### Crystals of three elements: calculated bulk modulus, shear modulus and Debye temperature

For 9 crystals of three elements we collect here the bulk modulus, shear modulus and Debye temperature, obtained from calculations with PET-OMat-S in UPET.

| crystal | bulk modulus (GPa) | shear modulus (GPa) | elastic Debye temperature (K) |
|---|---|---|---|
| BaCaH4 (Pmn2_1) | 32.0 | 19.82 | 327.2 |
| Si4GeSn (P-1) | 71.0 | 47.07 | 416.4 |
| HfTi7Si8 (Cm) | 145.3 | 91.94 | 569.5 |
| HfSn2N4 (Pm) | 90.7 | 39.13 | 314.6 |
| ScTiO3 (cubic perovskite) | 192.0 | 54.14 | 541.9 |
| DyLuZn17 (R3m) | 79.0 | 43.99 | 309.7 |
| Ta3Nb4W (Pmmm) | 185.6 | 24.38 | 179.3 |
| AlCo2Ni (Pmmm) | 169.0 | 69.17 | 452.3 |
| CsCd4P3 (P4/mmm) | 26.9 | 14.48 | 184.5 |

On the whole, the Debye temperature is higher in crystals whose shear modulus is higher, although not in every case. One exception is DyLuZn17: its shear modulus of 43.99 GPa is higher than that of BaCaH4 (19.82 GPa), but its Debye temperature, 309.7 K, is lower than the 327.2 K of BaCaH4. Of the crystals in the table, HfTi7Si8 has the highest Debye temperature, at 569.5 K, and Ta3Nb4W the lowest, at 179.3 K.